# Effective hole mass and effective electron mass for a set of crystals that contain indium

This table gives calculated values of the effective hole mass and effective electron mass for 10 crystals that contain indium. The calculations used LDA as implemented in GPAW 26.7.0. All structures used here had previously been relaxed with PBEsol.

```
crystal        structure  hole mass (mₑ)  electron mass (mₑ)
Ga4InP5              I-4           0.186                0.09
GaInP2            Pmn2_1           0.160                0.07
Al3Ga2InP6            Cm           0.330                0.24
InAlN2             P-4m2           0.353                0.16
GaInP2             P-4m2           0.153                0.07
ScInSi2O7             C2           2.357                0.53
AlGaIn2S6             R3           0.631                0.10
AlInS3          P6_3/mmc           0.764                0.14
Al3Ga2InAs2P4         Cm           0.259                0.18
ScAl2InO6             R3           1.635                0.40
```

The effective hole mass generally follows the effective electron mass. A larger effective electron mass usually comes with a larger effective hole mass, though not in every case. One counterexample is Al3Ga2InP6, whose effective electron mass of 0.24 mₑ is larger than that of AlInS3 (0.14 mₑ), although its effective hole mass, 0.330 mₑ, is smaller than the 0.764 mₑ of AlInS3. Grouping the table shows a mean effective electron mass of 0.12 mₑ among the 6 crystals that contain gallium and of 0.31 mₑ among the remainder.